The table lists the elastic constant C44 and density of states near the Fermi level of 9 crystals with the rock-salt structure, calculated with PBE in Quantum ESPRESSO.

```
crystal  C44 (GPa)  DOS within 0.2 eV of the Fermi level (states/eV per atom)
InN          119.1                                                      0.017
ScN          167.2                                                      0.020
SiC          301.4                                                      0.151
VB           100.9                                                      0.271
NiH           77.3                                                      0.420
LuS           19.6                                                      0.423
MnS           39.6                                                      0.497
YTe            8.0                                                      0.577
CuO           48.8                                                      0.758
```

Of the crystals listed, CuO has the highest density of states near the Fermi level (0.758 states/eV per atom) and InN the lowest (0.017 states/eV per atom). As a rule, though not always, a higher elastic constant C44 comes with a lower density of states near the Fermi level. The tendency does not hold for SiC and InN. Although SiC has a higher elastic constant C44 (301.4 GPa, against 119.1 GPa for InN), its density of states near the Fermi level of 0.151 states/eV per atom is higher than the 0.017 states/eV per atom of InN.